**Films that contain tellurium: minimum direct gap, electron affinity and surface energy**

Here are 7 films that contain tellurium. We calculated their minimum direct gap, electron affinity and surface energy with r2SCAN, using VASP.

```
crystal           crystal structure    film  minimum direct gap (eV)  electron affinity (eV)  surface energy (J/m²)
Zn2CdHg3Te6(010)                 Cm  20.1 Å                    0.955                     4.3                   0.17
Zn2CdHg2Te5(010)               Imm2   8.9 Å                    1.211                     4.0                   0.22
CdTe(10-10)                wurtzite  15.9 Å                    1.553                     4.0                   0.24
InBiTe2(11-20)                 R-3m   4.5 Å                    0.840                     3.8                   0.24
Zn3Te2Se(11-20)                P3m1   6.4 Å                    2.268                     3.5                   0.34
Cd5Te4Se(100)                 I-4m2   4.5 Å                    2.117                     3.5                   0.24
K2Te(111)              antifluorite   4.8 Å                    2.593                     1.1                   0.16
```

The electron affinity doesn't tell you much about the surface energy here. They aren't related in any clear way. For the surface energy, the two ends are Zn3Te2Se(11-20) at 0.34 J/m² and K2Te(111) at 0.16 J/m².